## Results for crystals of space group P-62m that contain silicon: elastic constant C33, density, bulk modulus and lattice parameter a

For each of 20 crystals of space group P-62m that contain silicon, the table lists the elastic constant C33, density, bulk modulus and lattice parameter a. These are computed values, obtained with PET-OMat-S as implemented in UPET.

```
crystal      C33 (GPa)  density (g/cm³)  bulk modulus (GPa)  a (Å)
CoPdSi             256              8.4                 189  6.025
Ti3Ta3SiGe2        231              9.8                 168  6.895
Zr3Ti3SiGe2        178              6.0                 126  7.063
PdWSi              298             12.1                 222  6.284
Mo6Si2Ge           296              8.7                 227  7.010
MnPdSi             192              7.7                 141  6.210
Zr3Co3SiGe2        252              7.5                 157  6.457
Co3W3SiGe2         346             12.6                 235  6.037
TiNbSi             224              5.8                 163  6.861
HfTiSi             189              8.2                 138  6.960
Ti12Si4BC          222              4.5                 148  6.763
GaNi6Si2           209              7.8                 187  6.561
ZrTiSi             177              5.2                 128  7.011
Ti3V3Si2Ge         183              5.3                 156  6.754
PdIrSi             242             12.5                 211  6.342
Cs3NbAl2Si3         38              3.4                  30  7.529
VIrSi              241             10.7                 200  6.287
Ti3Pd3Si2Ge        196              7.1                 155  6.452
TiNiSi             233              5.7                 166  6.072
Li6Si2B            199              1.5                  50  7.366
```

If one sorts the crystals by bulk modulus, the elastic constant C33 mostly increases along with it: a higher bulk modulus tends to come with a higher elastic constant C33. The tendency does not hold for GaNi6Si2 and Zr3Co3SiGe2. With 187 GPa against 157 GPa, GaNi6Si2 has the higher bulk modulus, but with 209 GPa against 252 GPa, its elastic constant C33 is lower. Another such case is Ti3V3Si2Ge compared with Li6Si2B. The bulk modulus of Ti3V3Si2Ge, 156 GPa, is higher than the 50 GPa found for Li6Si2B, yet the elastic constant C33 of Ti3V3Si2Ge (183 GPa) is lower than that of Li6Si2B (199 GPa).

Calculations of this kind do not show whether all of these crystals can be made, and some of them exist only on paper.